The volume per atom and density given below for 9 crystals of space group P4/nmm that contain germanium were obtained from LDA calculations performed with GPAW 26.7.0.

```
crystal    volume per atom (Å³)  density (g/cm³)
PdIrGe                   15.029            13.67
PdRuGe                   14.659            10.58
HfGeS                    16.535             9.48
Be2Ge2Pb                 16.257             7.57
NiSiGe                   13.783             6.40
YTiGe                    19.716             5.88
GeO                      13.030             5.65
CaZnBeGe2                16.333             5.28
CaBe2Ge2                 15.090             4.48
```

- The values of volume per atom span the interval between 13.030 Å³, for GeO, and 19.716 Å³, for YTiGe.
- The volume per atom and the density do not appear to be correlated in any obvious way for these crystals.
- The density is the mean atomic mass divided by the volume per atom. With the mass in u and the volume in Å³, multiplying by 1.6605 gives the density in g/cm³.
- A similar volume per atom does not imply a similar density: HfGeS and CaZnBeGe2 have a volume per atom of 16.535 Å³ and 16.333 Å³ respectively, whereas their densities are 9.48 g/cm³ and 5.28 g/cm³.